The table below holds the Fermi velocity and density of 10 crystals of three elements, obtained from MS2 calculations performed in GPAW 26.7.0. The column of mean atomic mass is derived from the formula alone.

```
crystal	mean Fermi velocity (×10⁵ m/s)	density (g/cm³)	mean atomic mass (u)
HfPt2Sn (Heusler)	6.4	16.181	171.8
BaAuAs (P-6m2)	2.7	8.302	136.4
TaCu2Ru (P4/mmm)	3.8	12.687	102.3
TaNiSi (half-Heusler)	4.0	10.044	89.2
LiCd2Ge (F-43m)	9.3	6.699	76.1
ScAlPd2 (Heusler)	6.6	7.435	71.2
TiTaAl2 (Cmmm)	4.7	7.259	70.7
ZnNiCu2 (P4/mmm)	6.5	9.178	62.8
MgCu2Ge (Heusler)	7.6	6.676	56.0
LiAl2Ni (Heusler)	9.4	3.971	29.9
```

The highest Fermi velocity belongs to LiAl2Ni (9.4 ×10⁵ m/s), the lowest to BaAuAs (2.7 ×10⁵ m/s). Crystals with a higher density tend to have a lower Fermi velocity. HfPt2Sn departs from this trend: its density of 16.181 g/cm³ exceeds the 8.302 g/cm³ of BaAuAs, yet its Fermi velocity of 6.4 ×10⁵ m/s is higher than the 2.7 ×10⁵ m/s of BaAuAs. A mean Fermi velocity of 4.2 ×10⁵ m/s is found for the 3 crystals that contain tantalum, against 6.9 ×10⁵ m/s for all others.